# Mean nearest-neighbour distance, electron affinity, ionisation energy and band gap of films that contain arsenic

For 8 films that contain arsenic we calculated the mean nearest-neighbour distance, electron affinity, ionisation energy and band gap with PBE in GPAW, and the table collects those values.

```
crystal,crystal structure,film,mean nearest-neighbour distance (Å),electron affinity (eV),ionisation energy (eV),band gap (eV)
AlAs(11-20),wurtzite,10.1 Å,2.4558,3.882,5.44,1.6
AlGa2As3(100),Imm2,4.1 Å,2.4304,3.637,5.38,1.7
Al4GaAs5(100),Imm2,6.1 Å,2.4702,4.949,5.29,0.3
Ga3InAs4(010),Cm,6.2 Å,2.5024,4.348,5.27,0.9
GaB2As3(100),Imm2,3.6 Å,2.0823,3.872,5.26,1.4
Ga2AsP(11-20),R3m,9.8 Å,2.4083,4.177,5.13,1.0
AlInSbAs(11-20),R3m,8.8 Å,2.5692,3.991,4.93,0.9
LiBeAs(100),P4/nmm,7.5 Å,2.3570,2.814,4.12,1.3
```

If you sort by band gap, the electron affinity mostly goes down, so a larger band gap tends to come with a smaller electron affinity. Not every crystal fits, though. AlAs(11-20) has a band gap of 1.6 eV against 1.3 eV for LiBeAs(100), but its electron affinity, at 3.882 eV, is larger than the 2.814 eV of LiBeAs(100).